# Calculated distance to the site's neighbours, maximum gap near the Fermi level, change in volume per atom and substitution energy of point defects in crystals that contain phosphorus

The table lists the distance to the site's neighbours, maximum gap near the Fermi level, change in volume per atom and substitution energy of 6 point defects in crystals that contain phosphorus, calculated with r2SCAN+D4 in the unnamed code.

\begin{tabular}{lrrrrrr}
\hline
crystal & crystal structure & defect & mean distance to neighbours (Å) & max. gap near the Fermi level (eV) & change in volume (\%) & substitution energy (eV) \\
\hline
B3PC6N2 & P1 & S-doped, cell of 48 atoms & 1.83 & 1.8 & 3.2 & 4.5 \\
AlGaInP3 & P3m1 & Cd-doped, +1\% biaxial strain in the (0001) plane, cell of 24 atoms & 2.52 & 1.3 & 0.4 & 1.2 \\
AlInP2 & P-4m2 & Ga-doped, cell of 32 atoms & 2.38 & 1.9 & 0.0 & 0.5 \\
CdP2 & Pna2\_1 & Al-doped, cell of 24 atoms & 2.41 & 1.4 & -1.8 & 0.5 \\
Al4SbAs2P & P-42m & N-doped, cell of 64 atoms & 2.02 & 0.8 & -2.0 & 0.4 \\
Cu3PSe4 & Pmn2\_1 & S-doped, cell of 32 atoms & 2.23 & 0.4 & -1.1 & -0.4 \\
\hline
\end{tabular}

Values of the change in volume per atom range from -2.0 % for N-doped Al4SbAs2P to 3.2 % for S-doped B3PC6N2. Crystals with a larger change in volume per atom tend to have a higher substitution energy as well, though not without exceptions. One departure from this is found for S-doped Cu3PSe4 compared with Al-doped CdP2. The change in volume per atom is larger for S-doped Cu3PSe4 (-1.1 % against -1.8 %), but the substitution energy is lower (-0.4 eV against 0.5 eV). The defects are neutral, and their energies are given for atoms exchanged with the pure elements.